Below you'll find lattice parameter a, longitudinal speed of sound and Debye temperature for 6 crystals of space group P2_1 that contain silicon. These are calculated values. I used SevenNet 0.13.0 with SevenNet-0. The mean atomic mass only depends on the formula. It isn't one of the calculated values.

```
crystal  mean atomic mass (u)  a (Å)  longitudinal speed of sound (km/s)  elastic Debye temperature (K)
TiSiO4                     23   5.33                                 4.6                         398.01
SiGeO4                     27   5.08                                 4.2                         400.63
SiGeN2O                    29   5.40                                 7.2                         602.34
CoRuSi2                    54   4.57                                 6.0                         396.76
Ru2SiGe                    76   4.81                                 4.0                         274.68
Re2SiGe                   118   4.89                                 4.3                         209.06
```

Crystals with a higher Debye temperature mostly have a lower mean atomic mass. It's a tendency, not a rule. TiSiO4 and SiGeN2O are a counterexample. With 602.34 K against 398.01 K, SiGeN2O has the higher Debye temperature. But its mean atomic mass is higher: 29 u, against 23 u for TiSiO4. For Debye temperature, SiGeN2O is at the top with 602.34 K. Re2SiGe is at the bottom with 209.06 K.